Electronic permittivity and effective electron mass of crystals of four elements, calculated values

For 6 crystals of four elements, we calculated the electronic permittivity and effective electron mass with r2SCAN+D3(BJ), using the unnamed code. The results are given below. All structures used here were relaxed beforehand with r2SCAN. Unlike the other columns, the mean atomic mass is derived from the formula rather than calculated.

| crystal | electronic relative permittivity | electron mass (mₑ) | mean atomic mass (u) |
|---|---|---|---|
| Cs2BiSbO4 (C2) | 3.52 | 0.96 | 82.6 |
| Ag2BiSbO4 (C2) | 5.60 | 0.72 | 76.3 |
| K2BiSbO4 (C2) | 3.77 | 0.61 | 59.1 |
| Li3Al2GaO6 (Cm) | 3.03 | 0.41 | 20.0 |
| Na2BiSbO4 (C2) | 4.44 | 0.40 | 55.1 |
| Si3GeSn2N8 (Cc) | 4.68 | 0.38 | 36.2 |

The mean atomic mass and the electronic permittivity show no clear relation in this set. The electronic permittivity spans from 3.03 for Li3Al2GaO6 to 5.60 for Ag2BiSbO4.